Calculations with PBE in the unnamed code give the density and volume per atom of the 6 crystals of space group P6/mmm listed below. No calculation enters the mean atomic mass, which is fixed by the formula of each crystal.

```
crystal  density (g/cm³)  volume per atom (Å³)  mean atomic mass (u)
Fe2I                7.17                  18.4                 79.53
In3B2As             6.31                  19.4                 73.50
SrCo2               5.55                  20.5                 68.50
Ge3Te2S             3.54                  39.4                 84.19
Al6W                2.40                  34.2                 49.39
Ca3TiN              1.84                  32.8                 36.42
```

As a rule, though not without exceptions, a larger volume per atom goes with a lower density in this table. Ge3Te2S and Ca3TiN go against the tendency. With 39.4 Å³ against 32.8 Å³, the volume per atom of Ge3Te2S is larger, while its density, 3.54 g/cm³, is higher than that of Ca3TiN, 1.84 g/cm³. Ge3Te2S is denser than Ca3TiN although its volume per atom is larger. The reason is atomic mass: the atoms of Ge3Te2S average 84.19 u, against 36.42 u for Ca3TiN. Density is mean atomic mass over volume per atom, so the heavier atoms outweigh the extra room. Of all entries, Ge3Te2S shows the largest volume per atom and Fe2I the smallest volume per atom.